Calculated density and maximum atomic spin moment of crystals that contain manganese

Here are 13 crystals that contain manganese, each with its density and maximum atomic spin moment as calculated with PBE in VASP. With PBE, expect slightly larger volumes than measured, and therefore slightly lower densities.

```
crystal     structure  density (g/cm³)  max. spin moment of an atom (μB)
Rb2MnS2          Ibam             3.16                             4.218
TiMnO4           Cmmm             4.57                             2.714
MnGa2Se4        I-42m             4.74                             4.206
LiMnFeNi         Pmmm             6.02                             3.446
Ba2MnHgO4      P4/mmm             6.29                             2.612
BaLaMn2Sb4       I4mm             6.42                             3.631
MnIn4           Im-3m             7.04                             2.289
MnFeNi2        I4/mmm             8.03                             3.234
LaMnCo           Imma             8.06                             2.825
MnFe2Ni3         Pmma             8.32                             2.653
Mn2Co3Ni3       P-4m2             8.67                             2.901
MnNi9Pt2         Cmmm            11.26                             3.388
MnFe2Pt3         P2/m            14.56                             3.625
```

In this set, the density and the maximum atomic spin moment seem to vary independently of each other. By density, MnFe2Pt3 comes out on top with 14.56 g/cm³ and Rb2MnS2 at the bottom with 3.16 g/cm³.